### Crystals of space group F-43m compared by minimum optical phonon frequency and density

Here we turn to 15 crystals of space group F-43m. Their minimum optical phonon frequency and density, as calculated with MACE-MPA-0+D3(BJ) in MACE 0.3.16, are listed in the table that follows. We should add that the mean atomic mass does not come from the calculations, since it is fixed by the chemical formula alone.

| crystal | min. optical phonon at Γ (cm⁻¹) | density (g/cm³) | mean atomic mass (u) |
|---|---|---|---|
| HfMnIrGe | 147 | 13.765 | 124.6 |
| TiMnIrGe | 177 | 11.360 | 91.9 |
| ZrMnIrGe | 135 | 11.113 | 102.8 |
| CaHfSnPbO6 | -208 | 7.793 | 64.0 |
| SrLaTaZnO6 | -236 | 7.325 | 56.9 |
| NaHfTiBiO6 | -247 | 7.300 | 55.4 |
| BaHfTiSnO6 | -130 | 7.175 | 57.8 |
| LiHfTiBiO6 | -256 | 7.123 | 53.8 |
| BaTaSbO6 | 131 | 6.942 | 59.6 |
| CaTaBiO6 | -204 | 6.525 | 58.4 |
| SrLaNbZnO6 | -241 | 6.174 | 48.1 |
| Mg4SiSnO8 | 167 | 4.173 | 26.6 |
| HgSO4 | -125 | 3.152 | 49.4 |
| ZnTeO4 | -99 | 2.564 | 42.8 |
| TiGeO4 | -87 | 2.226 | 30.7 |

- The minimum optical phonon frequency ranges from -256 cm⁻¹ for LiHfTiBiO6 up to 177 cm⁻¹ for TiMnIrGe.
- For these crystals, knowing the mean atomic mass tells us little about the minimum optical phonon frequency, since the two are not clearly related here.
- Splitting the table into the 3 crystals that contain iridium and those that do not, we find mean values of the minimum optical phonon frequency of 153 cm⁻¹ and -128 cm⁻¹ respectively.

As we read down the table of phonon frequencies, we should keep in mind that a negative value denotes an imaginary frequency, and that this signals an unstable structure in the form considered.